**Minimum direct gaps of crystals of two elements**

We calculated the minimum direct gaps of 13 crystals of two elements with GLLB-SC, using GPAW. The results are shown in the table below. The atomic positions and cell shapes come from an earlier relaxation with PBE+D3(BJ). The mean atomic mass is given for reference. It follows from the formula and is not something the calculations produce.

| crystal | structure | minimum direct gap (eV) | mean atomic mass (u) |
|---|---|---|---|
| BiI | C2/m | 1.03 | 168 |
| GaSe | P6_3mc | 1.51 | 74 |
| Sb2S3 | C2/m | 1.70 | 68 |
| WSe2 | P6_3/mmc | 1.92 | 114 |
| WO2 | P6_3/mmc | 1.98 | 72 |
| GeS2 | P4_2/nmc | 2.34 | 46 |
| GaS | P6_3mc | 2.71 | 51 |
| SbI3 | P-31m | 2.76 | 126 |
| ScI3 | P-31m | 3.55 | 106 |
| PbO | Pbcm | 3.94 | 112 |
| SnCl4 | P2/c | 4.46 | 52 |
| BaI2 | Pnma | 5.67 | 130 |
| HC | P-3m1 | 5.96 | 7 |

The minimum direct gap spans a range from 1.03 eV for BiI up to 5.96 eV for HC. These are the smallest and largest values in the table. The mean atomic mass and the minimum direct gap show no clear connection in these results.